This table contains calculated values of surface energy relative to the bulk and H2 and band gap for 8 films that contain tin. The calculations used PBE and were carried out in SIESTA.

```
crystal,crystal structure,film,surface energy against bulk and H2 (J/m²),band gap (eV)
SiSn(001),Pmma,"6.1 Å, H-capped",0.65,1.04
Ge4Sn(100),C2/m,"6.1 Å, H-capped",0.28,1.24
SiGe3Sn2(010),Cm,"8.5 Å, H-capped",0.25,1.06
Si2Ge3Sn(100),I-4m2,"4.0 Å, H-capped",0.15,1.44
SiGe2Sn(11-20),R3m,"8.3 Å, H-capped",0.13,1.04
Si3GeSn2(010),Cm,"4.1 Å, H-capped",0.12,1.88
Si2Sn(11-20),P3m1,"6.2 Å, H-capped",0.07,1.52
Si2GeSn(11-20),R3m,"4.1 Å, H-capped",0.07,2.05
```

Crystals with a larger band gap mostly have a lower surface energy relative to the bulk and H2. The tendency does not hold for Ge4Sn(100) compared with SiGe2Sn(11-20). Although the band gap of Ge4Sn(100) is larger (1.24 eV against 1.04 eV), its surface energy relative to the bulk and H2, 0.28 J/m², is higher than the 0.13 J/m² of SiGe2Sn(11-20). The band gap is almost equal for SiSn(001) (1.04 eV) and SiGe3Sn2(010) (1.06 eV). The surface energy relative to the bulk and H2, however, differs clearly: 0.65 J/m² against 0.25 J/m².